## Point defects in crystals that contain nitrogen, gap between filled and empty levels and maximum atomic spin moment

Below are 9 point defects in crystals that contain nitrogen with their gap between filled and empty levels and maximum atomic spin moment. I computed every value in VASP 6.6.1 at the optB86b-vdW level. The geometries were relaxed with PBEsol in a separate step before I ran these calculations.

\begin{tabular}{lrrrr}
\hline
crystal & crystal structure & defect & gap between filled and empty levels (eV) & max. spin moment of an atom (μB) \\
\hline
Si5GeN8 & R-3m & Si vacancy (4-fold site), cell of 27 atoms & 0.00 & 0.0 \\
Si3N4 & P6\_3/m & N vacancy (site 2 of 2), cell of 27 atoms & 0.00 & 0.1 \\
Al3B5N8 & Cm & S-doped, cell of 32 atoms & 0.16 & 0.2 \\
Al5BN6 & R3 & B interstitial, cell of 49 atoms & 0.89 & 0.3 \\
BN & – & Ge-doped, sheet, cell of 32 atoms & 0.51 & 0.3 \\
Si3Ge3N8 & P-6 & C-doped, cell of 28 atoms & 0.21 & 0.4 \\
GaInN2 & P-4m2 & In vacancy, cell of 31 atoms & 0.07 & 0.4 \\
AlGa2N3 & Imm2 & Al vacancy, cell of 29 atoms & 0.43 & 0.4 \\
SiGe5N8 & I-4 & Ge vacancy (site 1 of 2), cell of 27 atoms & 0.00 & 0.5 \\
\hline
\end{tabular}

I find the largest maximum atomic spin moment for the Ge vacancy in SiGe5N8 (0.5 μB) and the smallest maximum atomic spin moment for the Si vacancy in Si5GeN8 (0.0 μB). In this table I see no clear relation between the maximum atomic spin moment and the gap between filled and empty levels.